# Manganese-doped crystals that contain oxygen: change in volume per atom, maximum atomic spin moment and distance to the site's neighbours

Here you will find 13 manganese-doped crystals that contain oxygen, each with its change in volume per atom, maximum atomic spin moment and distance to the site's neighbours as calculated in the unnamed code at the r2SCAN level.

```
crystal    crystal structure                      defect  change in volume (%)  max. spin moment of an atom (μB)  mean distance to neighbours (Å)
GeO2                  P3_121  Mn-doped, cell of 27 atoms                  0.60                             2.424                             1.76
SrTiO3                I4/mcm  Mn-doped, cell of 40 atoms                 -1.07                             2.579                             1.91
Ba2LaRuO6                P-1  Mn-doped, cell of 40 atoms                 -1.07                             2.698                             1.94
SnO2                P4_2/mnm  Mn-doped, cell of 24 atoms                 -2.92                             2.706                             1.94
V2ZnO4              I4_1/amd  Mn-doped, cell of 28 atoms                  0.78                             3.464                             2.03
MgZn3O4                   Cm  Mn-doped, cell of 48 atoms                  0.49                             3.973                             2.04
InGaZnO4                 R3m  Mn-doped, cell of 28 atoms                  0.84                             4.201                             2.05
ZrO2                  P2_1/c  Mn-doped, cell of 24 atoms                 -2.14                             2.651                             2.10
V2O3                    R-3c  Mn-doped, cell of 40 atoms                  0.12                             4.040                             2.11
LaTiO3                  Pnma  Mn-doped, cell of 40 atoms                  1.66                             4.216                             2.12
TiTaO4                I4_1md  Mn-doped, cell of 36 atoms                 -0.03                             4.043                             2.13
Ti2O3                   R-3c  Mn-doped, cell of 40 atoms                  0.30                             4.098                             2.13
ZnSb2O4             P4_2/mbc  Mn-doped, cell of 28 atoms                  1.24                             4.145                             2.15
```

As a rule, the maximum atomic spin moment and the distance to the site's neighbours go up together here, though not in every case. It does not hold for Mn-doped V2ZnO4 and Mn-doped ZrO2. Here the crystal with the larger maximum atomic spin moment, Mn-doped V2ZnO4 (3.464 μB against 2.651 μB), is also the one whose distance to the site's neighbours is smaller (2.03 Å against 2.10 Å). The same break in the trend shows up for Mn-doped InGaZnO4 and Mn-doped TiTaO4. Although Mn-doped InGaZnO4 has the larger maximum atomic spin moment of the two (4.201 μB versus 4.043 μB), its distance to the site's neighbours (2.05 Å) is smaller than that of Mn-doped TiTaO4 (2.13 Å). Of all the crystals listed, Mn-doped LaTiO3 comes out with the largest maximum atomic spin moment (4.216 μB), while Mn-doped GeO2 has the smallest (2.424 μB). On average, the maximum atomic spin moment comes to 3.946 μB for the 4 crystals that contain zinc and to 3.273 μB for the remaining ones.